### Formation energy and mean nearest-neighbour distance for crystals that contain tellurium

The calculations covered 7 crystals that contain tellurium. They were done in CP2K with LDA. The table records the formation energy and mean nearest-neighbour distance for each.

| crystal | structure | formation energy (eV/atom) | mean nearest-neighbour distance (Å) |
|---|---|---|---|
| Mg2TeS | Pmn2_1 | -1.0881 | 2.525 |
| TiSn3Te2Se2S4 | Cm | -0.5235 | 2.555 |
| Cd5TeS4 | R-3m | -0.5092 | 2.717 |
| GaInTeSe | Pm | -0.3934 | 2.556 |
| In3Ag3TeSe5 | Cm | -0.3037 | 2.727 |
| Hg6Sn2TeSe7 | Pm | -0.2267 | 2.807 |
| SnBiSbTe4 | I-4m2 | -0.0466 | 3.055 |

A larger mean nearest-neighbour distance generally went with a higher formation energy. This was a tendency, not a strict rule. An exception appeared with Cd5TeS4. Its mean nearest-neighbour distance of 2.717 Å exceeded the 2.556 Å of GaInTeSe. Its formation energy of -0.5092 eV/atom was nonetheless lower than that of GaInTeSe, which was -0.3934 eV/atom. SnBiSbTe4 had the highest formation energy in the table, -0.0466 eV/atom. Mg2TeS had the lowest, -1.0881 eV/atom.